Calculated mean nearest-neighbour distance and band gap of crystals with the cubic perovskite structure that contain bromine

For 7 crystals with the cubic perovskite structure that contain bromine, we calculated mean nearest-neighbour distance and band gap with PBE, using Quantum ESPRESSO. The results are given in the following table. Note on the table: the mean atomic mass follows from the formula and is not an output of the calculations. It is common for PBE to give band gaps that are smaller than those measured.

| crystal | mean nearest-neighbour distance (Å) | band gap (eV) | mean atomic mass (u) |
|---|---|---|---|
| CsPbBr3 | 3.2521 | 1.791 | 116.0 |
| RbPbBr3 | 3.2400 | 1.769 | 106.5 |
| CsSnBr3 | 3.1902 | 0.651 | 98.3 |
| CsCdBr3 | 3.0417 | 0.661 | 97.0 |
| CsGeBr3 | 3.0428 | 0.773 | 89.1 |
| RbSnBr3 | 3.1758 | 0.598 | 88.8 |
| CsCaBr3 | 3.1213 | 4.386 | 82.5 |

The largest mean nearest-neighbour distance in the table belongs to CsPbBr3, at 3.2521 Å, and the smallest to CsCdBr3, at 3.0417 Å. The mean atomic mass and the mean nearest-neighbour distance tend to rise together: a higher mean atomic mass usually comes with a larger mean nearest-neighbour distance. Not every pair follows the rule. For CsCdBr3 the mean atomic mass is 97.0 u and for RbSnBr3 it is 88.8 u, yet the mean nearest-neighbour distance of CsCdBr3 (3.0417 Å) is smaller than that of RbSnBr3 (3.1758 Å).